**Table of crystals that contain nickel with maximum zone-centre phonon frequency without LO shift, density, elastic constant C11 and volume per atom**

This table covers 11 crystals that contain nickel. It shows the maximum zone-centre phonon frequency without LO shift, density, elastic constant C11 and volume per atom of each. The values were computed with EAM, using LAMMPS.

```
crystal           max. phonon at Γ, no LO shift (cm⁻¹)  density (g/cm³)  C11 (GPa)  volume per atom (Å³)
AlNiCuAu (F-43m)                                250.35            10.24         80                  14.0
AlNi2W (Heusler)                                284.23             9.94        183                  13.7
CoNi2Pd2 (R3m)                                  272.55            10.09        246                  12.8
Ni2Pd (P-3m1)                                   259.01             9.93        233                  12.5
Fe2Ni3Pt3 (P4mm)                                285.09            14.85        265                  12.2
FeCoNiPd (P4mm)                                 276.22             9.56        178                  12.2
FeNiPt (P3m1)                                   275.22            14.13        272                  12.1
CoNi6Pd (P4/mmm)                                301.69             9.35        227                  11.5
Fe2Co3Ni (P3m1)                                 303.20             8.52        260                  11.3
FeCoNi (P3m1)                                   266.28             8.60        274                  11.2
FeNi9 (P-6m2)                                   305.47             8.78        284                  11.0
```

The elastic constant C11 mostly falls as the volume per atom grows. A few crystals may break this pattern. An exception: CoNi2Pd2 has a volume per atom of 12.8 Å³, above the 12.2 Å³ of FeCoNiPd. Its elastic constant C11, 246 GPa, is higher than the 178 GPa of FeCoNiPd.

The elastic constant C11 ranges from 80 GPa to 284 GPa. The low end is AlNiCuAu. The high end is FeNi9. Compare FeCoNiPd with FeNiPt. Their volumes per atom are close, 12.2 Å³ and 12.1 Å³. Their elastic constants C11 are not, 178 GPa and 272 GPa.